Formation energy, mean nearest-neighbour distance and density of states near the Fermi level of crystals that contain niobium

This covers 12 crystals that contain niobium. For each one the table gives formation energy, mean nearest-neighbour distance and density of states near the Fermi level, calculated with r2SCAN in VASP 6.6.1.

| crystal | formation energy (eV/atom) | mean nearest-neighbour distance (Å) | DOS within 0.2 eV of the Fermi level (states/eV per atom) |
|---|---|---|---|
| TaNbGe2 (P-6m2) | 0.21 | 2.55 | 0.85 |
| ZrNbSiC (R3m) | −0.62 | 2.36 | 0.72 |
| Nb2Cd3As4 (P-43m) | −0.03 | 2.58 | 0.67 |
| Nb2Cu3 (I4/mmm) | 0.16 | 2.61 | 0.61 |
| ZrTiNb2N4 (I-4m2) | −1.55 | 2.18 | 0.45 |
| ZrTi2Nb2N5 (R3m) | −1.63 | 2.17 | 0.43 |
| Ti2Nb3N5 (C2/m) | −1.50 | 2.14 | 0.41 |
| Ti3Nb2C2N3 (Imm2) | −1.37 | 2.15 | 0.40 |
| Nb3Pt3Si2GeSn (Pm) | −0.45 | 2.52 | 0.38 |
| CsNbS3 (cubic perovskite) | −1.14 | 2.67 | 0.37 |
| TiTa2NbC4 (C2/m) | −0.84 | 2.20 | 0.31 |
| TaNbGa6 (P4/mmm) | −0.28 | 2.68 | 0.13 |

ZrTi2Nb2N5 has the lowest formation energy here, −1.63 eV/atom. At the other end is TaNbGe2, with 0.21 eV/atom. Crystals with a higher formation energy mostly have a larger mean nearest-neighbour distance as well. It's a tendency, not a rule. It doesn't hold for every pair. TaNbGe2 has a formation energy of 0.21 eV/atom and CsNbS3 one of −1.14 eV/atom. Still, the mean nearest-neighbour distance of TaNbGe2 (2.55 Å) is smaller than that of CsNbS3 (2.67 Å). Of these crystals, 4 contain nitrogen. Their mean formation energy is −1.51 eV/atom, against −0.37 eV/atom for the rest.